Table of volume per atom, elastic constant C44 and Poisson's ratio for crystals that contain gold

Using UPET 0.3.1 and PET-OMat-S, we calculated the volume per atom, elastic constant C44 and Poisson's ratio for 6 crystals that contain gold, and the table shows the results.

```
crystal    structure  volume per atom (Å³)  C44 (GPa)  Poisson's ratio
GaCo4AuS8      F-43m                 16.31      57.92           0.2884
Zr5AuSn3    P6_3/mcm                 22.02      50.88           0.2708
Co5Ag6Au        P3m1                 15.10      22.59           0.3718
NiAuS2          R-3m                 17.75      15.03           0.3593
ZrInAuPd        P4mm                 19.80      11.71           0.3894
AlAu5          P-62m                 17.48       9.77           0.4783
```

Look down the table and a trend appears: crystals whose Poisson's ratio is higher usually have an elastic constant C44 that is lower. Not every crystal fits. GaCo4AuS8 has a Poisson's ratio of 0.2884 and Zr5AuSn3 one of 0.2708, so the Poisson's ratio of GaCo4AuS8 is higher. Yet the elastic constant C44 of GaCo4AuS8 is higher: 57.92 GPa against 50.88 GPa.